**Point defects in crystals that contain silicon: density of states near the Fermi level and distance to the site's neighbours**

Calculated density of states near the Fermi level and distance to the site's neighbours are tabulated for 11 point defects in crystals that contain silicon. Calculations were done with PBEsol in the unnamed code.

```
crystal	crystal structure	defect	DOS within 0.4 eV of the Fermi level (states/eV per atom)	mean distance to neighbours (Å)
SiSn	R3m	Bi-doped, cell of 32 atoms	0.2	2.8687
Y2Al3SiSn	Cm	As-doped, cell of 28 atoms	0.3	2.8572
Pt2SiGe	Pm	12.5% Sb	0.3	2.7715
ZrTi3Si8	Amm2	Al-doped, cell of 36 atoms	0.3	2.6770
Cr3Si	Pm-3n	16.7% Nb	0.7	2.6760
Ta2W3Si8Ge2	Fmm2	25% Ga	0.3	2.6674
NiRuSi	Pm	Al-doped, cell of 24 atoms	0.7	2.6507
ThCo2Si2	I4/mmm	Al-doped, cell of 25 atoms	0.8	2.4080
Si3C	Pm	In-doped, cell of 24 atoms	0.1	2.2584
Ti6AlSiC4	P-6m2	O-doped, cell of 48 atoms	0.3	2.1319
Si3Ge2C	Cm	16.7% B	0.1	2.0695
```

Of all entries, Bi-doped SiSn has the largest distance to the site's neighbours (2.8687 Å) and Si3Ge2C with 16.7% B the smallest (2.0695 Å). No consistent trend links the distance to the site's neighbours to the density of states near the Fermi level across these crystals.